We start with a table of 14 crystals that contain selenium. Its columns show the density, maximum atomic spin moment and density of states near the Fermi level, each calculated with VASP 6.6.1 at the PBE level.

| crystal | density (g/cm³) | max. spin moment of an atom (μB) | DOS within 0.2 eV of the Fermi level (states/eV per atom) |
|---|---|---|---|
| Ga2FeSe4 (I-42m) | 4.863 | 3.23 | 0.280 |
| MnGaCu2Se4 (I-4) | 5.227 | 3.93 | 0.344 |
| MnSnSe3 (R3) | 5.499 | 4.00 | 0.414 |
| MnGeSe3 (R3c) | 5.570 | 3.10 | 0.667 |
| Fe2SeI2O (P4mm) | 5.645 | 2.32 | 0.912 |
| MnHgSe2 (P3m1) | 6.107 | 4.30 | 0.032 |
| MnZnTeSe (P3m1) | 6.167 | 4.17 | 0.358 |
| Mn2Zn2Te3Se (P3m1) | 6.297 | 4.20 | 0.375 |
| MnCuSe2 (R-3m) | 6.340 | 3.92 | 0.269 |
| Mn2Hg2Te3Se (P3m1) | 6.969 | 3.11 | 0.385 |
| HfMoSe4 (P4/mmm) | 7.382 | 1.75 | 0.454 |
| CrAuSe2 (P-3m1) | 8.464 | 3.12 | 0.247 |
| CrPtSe2 (P-3m1) | 9.144 | 3.05 | 0.704 |
| FePtSe2 (P-3m1) | 9.418 | 2.81 | 1.026 |

The density of states near the Fermi level ranges from 0.032 states/eV per atom for MnHgSe2 up to 1.026 states/eV per atom for FePtSe2. The maximum atomic spin moment and the density of states near the Fermi level tend to move in opposite directions in this table, although not without exception. Compare Mn2Zn2Te3Se with CrAuSe2. Although Mn2Zn2Te3Se has the larger maximum atomic spin moment of the two (4.20 μB and 3.12 μB), its density of states near the Fermi level of 0.375 states/eV per atom is higher than the 0.247 states/eV per atom of CrAuSe2. Among the crystals in the table, 3 contain iron. Their mean density of states near the Fermi level is 0.739 states/eV per atom, whereas the mean for the others is 0.386 states/eV per atom.